## Computed distance to the site's neighbours and change in volume per atom for zirconium-doped crystals that contain sulfur

The table reports distance to the site's neighbours and change in volume per atom for 10 zirconium-doped crystals that contain sulfur. These values were not measured but calculated, with PBEsol in the unnamed code.

| crystal | crystal structure | defect | mean distance to neighbours (Å) | change in volume (%) |
|---|---|---|---|---|
| Cu2ZnSnS4 | I-42m | Zr-doped, cell of 32 atoms | 2.425 | −0.15 |
| CdS | zinc blende | Zr-doped, cell of 32 atoms | 2.469 | 1.33 |
| ZnS | wurtzite | Zr-doped, cell of 36 atoms | 2.492 | 2.19 |
| TiS | WC type | Zr-doped, cell of 36 atoms | 2.517 | 1.32 |
| TiS2 | I4_1/amd | Zr-doped, cell of 24 atoms | 2.525 | 2.98 |
| BaTiS4 | C2/c | Zr-doped, cell of 48 atoms | 2.564 | 0.87 |
| LuS | rock salt | Zr-doped, cell of 32 atoms | 2.647 | −0.44 |
| YS2 | C2/m | Zr-doped, cell of 24 atoms | 2.652 | −2.14 |
| BaLaAlS4 | P2_1/m | Zr-doped, cell of 28 atoms | 2.653 | −1.85 |
| BaLa2MnS5 | I4/mcm | Zr-doped, cell of 36 atoms | 2.784 | −2.51 |

The largest distance to the site's neighbours in the table is found for Zr-doped BaLa2MnS5 (2.784 Å), and the smallest distance to the site's neighbours for Zr-doped Cu2ZnSnS4 (2.425 Å). In most cases, the change in volume per atom is smaller where the distance to the site's neighbours is larger. The tendency does not hold for Zr-doped TiS2 and Zr-doped Cu2ZnSnS4. With a distance to the site's neighbours of 2.525 Å, Zr-doped TiS2 exceeds Zr-doped Cu2ZnSnS4 (2.425 Å), but its change in volume per atom, 2.98 %, is larger than that of Zr-doped Cu2ZnSnS4, −0.15 %. The 3 crystals that contain barium have a mean distance to the site's neighbours of 2.667 Å, compared with 2.532 Å for the remaining crystals.